Ionisation energy, surface energy and electron affinity of films with (11-20) faces

The following 10 films with (11-20) faces are listed with their ionisation energy, surface energy and electron affinity, as calculated with PBEsol in the program Quantum ESPRESSO 7.5.

```
crystal            crystal structure    film  ionisation energy (eV)  surface energy (J/m²)  electron affinity (eV)
InAuSe2(11-20)                   R3m   4.3 Å                     5.6                  0.111                   3.847
Hg5Te3Se2(11-20)                 R3m   4.5 Å                     5.1                  0.132                   3.932
K4ZnAs2(11-20)                  R-3m  11.4 Å                     2.8                  0.301                   2.302
Na6BiSb(11-20)                 P-6m2  13.4 Å                     3.5                  0.389                   3.503
Sn2Pb3Se4S(11-20)                R3m   6.4 Å                     4.3                  0.491                   4.049
AlInS3(11-20)                    R3c   9.4 Å                     6.2                  0.540                   4.816
GaIn4As4P(11-20)                 R3m   6.3 Å                     5.0                  0.606                   4.622
GaAlP2(11-20)                   P3m1   5.8 Å                     5.7                  0.908                   4.649
La2ZnNiO6(11-20)                 R-3   5.5 Å                     6.0                  1.125                   5.717
TiSiC2(11-20)                 P6_3mc   6.3 Å                     4.2                  2.003                   3.527
```

There is a tendency for a larger electron affinity to go with a higher ionisation energy. Sn2Pb3Se4S(11-20) and InAuSe2(11-20) go against this tendency. The electron affinity of Sn2Pb3Se4S(11-20) is larger (4.049 eV against 3.847 eV), while its ionisation energy is lower: 4.3 eV against 5.6 eV. A mean ionisation energy of 5.6 eV is found for the 3 crystals that contain indium, against 4.5 eV for all other entries.